Below are 20 crystals that contain bismuth. For each, the longitudinal speed of sound and elastic constant C33 are given. The values come from r2SCAN calculations in VASP 6.6.1.

<table>
<tr><th>crystal</th><th>structure</th><th>longitudinal speed of sound (km/s)</th><th>C33 (GPa)</th></tr>
<tr><td>CsMgBi</td><td>P4/nmm</td><td>2.466</td><td>23.1</td></tr>
<tr><td>KCdBi</td><td>P4/nmm</td><td>2.516</td><td>32.1</td></tr>
<tr><td>KMgBi</td><td>P4/nmm</td><td>3.043</td><td>34.0</td></tr>
<tr><td>GaInBi2</td><td>P-4m2</td><td>3.009</td><td>57.1</td></tr>
<tr><td>AlInBi2</td><td>P-4m2</td><td>3.181</td><td>57.5</td></tr>
<tr><td>In2BiAs</td><td>P-4m2</td><td>3.361</td><td>64.4</td></tr>
<tr><td>SrMg2Bi2</td><td>P-3m1</td><td>3.529</td><td>65.3</td></tr>
<tr><td>BaMg2Bi2</td><td>P-3m1</td><td>3.410</td><td>65.9</td></tr>
<tr><td>Mg3Bi2</td><td>P-3m1</td><td>3.305</td><td>78.6</td></tr>
<tr><td>Ca4Bi2O</td><td>I4/mmm</td><td>4.226</td><td>87.3</td></tr>
<tr><td>YBi2ClO4</td><td>P4/mmm</td><td>4.197</td><td>91.0</td></tr>
<tr><td>AlGaBi2</td><td>P3m1</td><td>3.400</td><td>95.9</td></tr>
<tr><td>Al3BiSbAs</td><td>P3m1</td><td>4.562</td><td>116.0</td></tr>
<tr><td>Al4Bi2SbP</td><td>P3m1</td><td>4.353</td><td>119.0</td></tr>
<tr><td>Bi2SeO2</td><td>I4/mmm</td><td>3.605</td><td>128.2</td></tr>
<tr><td>Al3GaBiAs3</td><td>R3m</td><td>4.824</td><td>133.3</td></tr>
<tr><td>Bi2O3</td><td>P-3m1</td><td>4.114</td><td>148.7</td></tr>
<tr><td>YBiO3</td><td>P-3m1</td><td>4.904</td><td>169.5</td></tr>
<tr><td>NbSiBi</td><td>P4/nmm</td><td>4.992</td><td>174.1</td></tr>
<tr><td>GaBiSO6</td><td>P312</td><td>6.427</td><td>232.8</td></tr>
</table>

The longitudinal speed of sound and the elastic constant C33 tend to rise together. A higher longitudinal speed of sound usually comes with a higher elastic constant C33. Compare Al3BiSbAs and Bi2O3. The longitudinal speed of sound of Al3BiSbAs is higher: 4.562 km/s against 4.114 km/s. But its elastic constant C33 is lower: 116.0 GPa against 148.7 GPa.